For 7 crystals that contain antimony, the mean nearest-neighbour distance and density were computed with MACE-MPA-0 in MACE, and the results appear in the table. The mean atomic mass in the table was not a result of the calculations. It followed directly from the chemical formula.

```
crystal             mean nearest-neighbour distance (Å)  density (g/cm³)  mean atomic mass (u)
In5Au3Sn3Sb (Amm2)                                 2.91             8.38                 136.9
Cu2AgSb (P3m1)                                     2.63             8.34                  89.2
Tl3SbS3 (R3m)                                      2.71             6.52                 118.7
Zn2PbSbP (P4mm)                                    2.70             6.29                  98.1
GaIn6Sb7 (R3)                                      2.80             5.44                 115.1
GaSbAs2 (R3m)                                      2.58             4.93                  85.3
CuSbTe2O8 (Pm)                                     1.93             4.65                  47.4
```

Broadly, the crystals with the higher densities were also those with the higher mean atomic masses. A counterexample came from Cu2AgSb and GaIn6Sb7: with 8.34 g/cm³ the density of Cu2AgSb was higher than the 5.44 g/cm³ of GaIn6Sb7, but its mean atomic mass of 89.2 u was lower than 115.1 u. The lower density of GaIn6Sb7 came entirely from how much room its atoms took up: 35.107 Å³ per atom, while Cu2AgSb needed only 17.761 Å³. That outweighed the heavier atoms of GaIn6Sb7, because density is mean atomic mass divided by volume per atom. The density hardly separated In5Au3Sn3Sb from Cu2AgSb (8.38 g/cm³ against 8.34 g/cm³). The mean atomic mass did, at 136.9 u against 89.2 u.